The table below lists the volume per atom and density of 8 crystals of space group I-42m, which I calculated with MACE-MPA-0 in MACE. I took the mean atomic mass directly from the formula, as it did not come out of the calculations.

\begin{tabular}{lrrr}
\hline
crystal & mean atomic mass (u) & volume per atom (Å³) & density (g/cm³) \\
\hline
GaInCu2Se4 & 78.4 & 23.98 & 5.431 \\
CdCu2SnTe4 & 108.6 & 31.24 & 5.771 \\
Cu3PTe4 & 91.5 & 26.26 & 5.787 \\
ZnCu2PbSe4 & 89.4 & 24.74 & 6.004 \\
ZnAu2SnS4 & 88.3 & 23.17 & 6.328 \\
In2CdGeBi4 & 156.3 & 37.58 & 6.907 \\
SrNb2PbO6 & 57.7 & 13.72 & 6.981 \\
ZrHf3O8 & 62.9 & 11.40 & 9.157 \\
\hline
\end{tabular}

In terms of volume per atom, In2CdGeBi4 was at the top with 37.58 Å³ and ZrHf3O8 at the bottom with 11.40 Å³. There was a general tendency for a higher mean atomic mass to go with a larger volume per atom. One exception was ZnAu2SnS4: its mean atomic mass was higher than that of GaInCu2Se4 (88.3 u against 78.4 u), yet its volume per atom was smaller (23.17 Å³ against 23.98 Å³).